For 12 point defects in crystals that contain silicon, the defect formation energy and maximum shift of a host atom were determined by calculation. The method was PET-MAD-S 1.6+D3(BJ) and the code was UPET 0.3.1.

\begin{tabular}{lrrrr}
\hline
crystal & crystal structure & defect & defect formation energy (eV) & max. shift of a host atom (Å) \\
\hline
Zn2SiGeAs4 & I-4 & Zn vacancy (site 1 of 2), cell of 39 atoms & 2.0 & 0.24 \\
SiC & Cmmm & C-on-Si antisite, cell of 28 atoms & 2.1 & 0.28 \\
Ga2Si2O7 & C2/m & H interstitial, cell of 34 atoms & 0.3 & 0.80 \\
NaSi2 & P4\_132 & Na vacancy, cell of 23 atoms & 2.0 & 0.12 \\
Ti2Pt2SiGe & R3m & Ge vacancy, cell of 23 atoms & 3.6 & 0.04 \\
SiGe4 & C2/m & Si-on-Ge antisite (site 2 of 4), cell of 30 atoms & 0.0 & 0.05 \\
Si2GeN4 & P2\_1/m & Si-on-Ge antisite, cell of 28 atoms & -2.6 & 0.08 \\
Si5SnC6 & Pm & C vacancy (site 5 of 6), cell of 23 atoms & 1.1 & 0.22 \\
Si3Ge3N8 & P-6 & N vacancy (next to 2 Ge and 1 Si), cell of 27 atoms & 3.5 & 0.13 \\
Si3As4 & P-43m & Si vacancy, cell of 27 atoms & 0.9 & 0.77 \\
SiGe7 & Cmm2 & Si interstitial, −1\% biaxial strain in the (110) plane, cell of 33 atoms & 4.2 & 2.34 \\
SiSe2 & Ibam & Se vacancy, cell of 35 atoms & 1.8 & 0.39 \\
\hline
\end{tabular}

Comparison of the defect formation energy with the maximum shift of a host atom reveals no consistent trend across these crystals.

The defects considered are neutral, with formation energies referenced to exchange of atoms with the elemental phases.